Change in volume per atom and distance to the site's neighbours for a set of point defects in crystals that contain gallium

The table below lists the change in volume per atom and distance to the site's neighbours of 11 point defects in crystals that contain gallium, as calculated with PBEsol in the unnamed code.

```
crystal,crystal structure,defect,change in volume (%),mean distance to neighbours (Å)
AlGaPN,R3m,25% Mg,-0.486,1.9630
Ga6PN5,Cm,20% C,0.781,1.9660
Ga3InCu4O8,P2/m,25% Pd,0.759,1.9814
Li2AlGaO4,C222_1,"Zn-doped, cell of 32 atoms",2.533,2.0252
AlGa2N3,Imm2,"Hg-doped, cell of 30 atoms",2.575,2.2063
GaIn2P3,P3m1,4.17% Si,0.212,2.4585
ZnGa2S4,P-42m,"Cd-doped, cell of 28 atoms",2.147,2.4870
AlGa4InAs6,Cm,"Sn-doped, cell of 36 atoms",1.437,2.6046
GaInCuAgSe4,I-4,"Tl-doped, cell of 32 atoms",0.572,2.6942
GaIn3Sb3P,Pmm2,"Hg-doped, cell of 32 atoms",0.800,2.7552
NbGa3,I4/mmm,11.1% Mo,-0.500,2.7934
```

The largest change in volume per atom in the table is found for Hg-doped AlGa2N3 (2.575 %), the smallest for NbGa3 with 11.1% Mo (−0.500 %). In this set of crystals, the change in volume per atom shows no clear dependence on the distance to the site's neighbours. A similar distance to the site's neighbours does not imply a similar change in volume per atom: AlGaPN with 25% Mg and Ga6PN5 with 20% C, at 1.9630 Å and 1.9660 Å, have a change in volume per atom of −0.486 % and 0.781 % respectively.